# Values of effective hole mass and effective electron mass in crystals that contain sulfur

The effective hole mass and effective electron mass in this table rest on calculations with LDA in Elk 10.4.9 and cover 6 crystals that contain sulfur. The crystal structures come from an earlier relaxation with a different method, rev-vdW-DF2.

```
crystal           hole mass (mₑ)  electron mass (mₑ)
Pb2SeS (Amm2)                0.2               0.148
GeS (Pnma)                   0.5               0.253
Ge2SeS (Pmn2_1)              0.3               0.276
ZrS2 (CdI2 type)             0.7               0.573
Ge2SeS (Pmc2_1)              0.4               0.239
Sn2SeS (Pmc2_1)              0.3               0.177
```

- At 0.7 mₑ, the effective hole mass of ZrS2 is the largest in the table. The smallest effective hole mass belongs to Pb2SeS, with 0.2 mₑ.
- The effective hole mass and the effective electron mass mostly rise together: a larger effective hole mass usually comes with a larger effective electron mass.
- Against the trend, the effective electron mass of Ge2SeS (Pmc2_1) is smaller than that of Ge2SeS (Pmn2_1), 0.239 mₑ against 0.276 mₑ, although its effective hole mass is larger, 0.4 mₑ against 0.3 mₑ.